# Minimum direct gap and ionisation energy of films with (100) faces

This table gives calculated values of the minimum direct gap and ionisation energy for 10 films with (100) faces. The calculations used PBE as implemented in the unnamed plane-wave code.

```
crystal         crystal structure                     film  minimum direct gap (eV)  ionisation energy (eV)
Rb2SnO2(100)           P2_12_12_1                    8.8 Å                      1.7                     2.6
HfO2(100)                P4_2/nmc                   10.8 Å                      3.9                     5.9
CaH2(100)                    Pnma                    5.9 Å                      3.3                     5.5
LaHS(100)                  P4/nmm                   16.3 Å                      0.5                     3.7
AlGa4P5(100)                 Imm2                    7.8 Å                      1.4                     5.5
BeCdSn2P4(100)                I-4                    8.5 Å                      0.8                     4.8
Al3AsN2(100)                    –  10 Å, As at the surface                      1.4                     5.2
HfTiO4(100)                  C2/m                    6.1 Å                      2.0                     5.6
Ga3As2P(100)                I-4m2                    6.0 Å                      0.9                     5.1
Y2ScInN4(100)               I-4m2                   12.0 Å                      1.1                     3.7
```

Crystals with a higher ionisation energy tend to have a larger minimum direct gap as well. The trend does not hold everywhere. Compared with Rb2SnO2(100), Ga3As2P(100) has a higher ionisation energy (5.1 eV against 2.6 eV), but its minimum direct gap is smaller (0.9 eV against 1.7 eV).